Each row of the table belongs to one of 8 point defects in crystals that contain sulfur and gives gap between filled and empty levels, outward shift of the neighbours and maximum shift of a host atom, calculated with PBEsol in VASP.

```
crystal    crystal structure                                                               defect  gap between filled and empty levels (eV)  mean outward shift of neighbours (Å)  max. shift of a host atom (Å)
Sn2Pb3S5                C2/m                     Pb-on-S antisite (site 1 of 3), cell of 30 atoms                                     0.000                                  0.10                          0.140
SnPbSeS                  R3m                                         Sn vacancy, cell of 27 atoms                                     0.000                                  0.10                          0.173
CdS                   I4/mmm  Cd vacancy, +3% biaxial strain in the (001) plane, cell of 31 atoms                                     0.000                                  0.16                          0.189
SnS2                   Fd-3m                                   Sn-on-S antisite, cell of 24 atoms                                     0.000                                  0.01                          0.512
ZnS                      R3m                            S vacancy (site 5 of 5), cell of 29 atoms                                     2.046                                 -0.26                          0.520
Cd4TeSeS2                 Pm     Te-on-Cd antisite (next to 1 S, 1 Se and 2 Te), cell of 32 atoms                                     0.000                                  0.06                          0.524
GaIn3S6                   R3                            S vacancy (site 1 of 2), cell of 29 atoms                                     0.773                                 -0.13                          0.797
Sn4SeS7                  R3m                           Sn vacancy (next to 6 S), cell of 23 atoms                                     0.370                                 -0.29                          0.804
```

A tendency is clear: where the outward shift of the neighbours is larger, the maximum shift of a host atom is mostly smaller. The Cd vacancy in CdS runs against this: its outward shift of the neighbours is larger than that of the Pb-on-S antisite in Sn2Pb3S5 (0.16 Å against 0.10 Å), yet its maximum shift of a host atom, 0.189 Å, is larger than the 0.140 Å of the Pb-on-S antisite in Sn2Pb3S5. The maximum shift of a host atom is largest for the Sn vacancy in Sn4SeS7 (0.804 Å) and smallest for the Pb-on-S antisite in Sn2Pb3S5 (0.140 Å).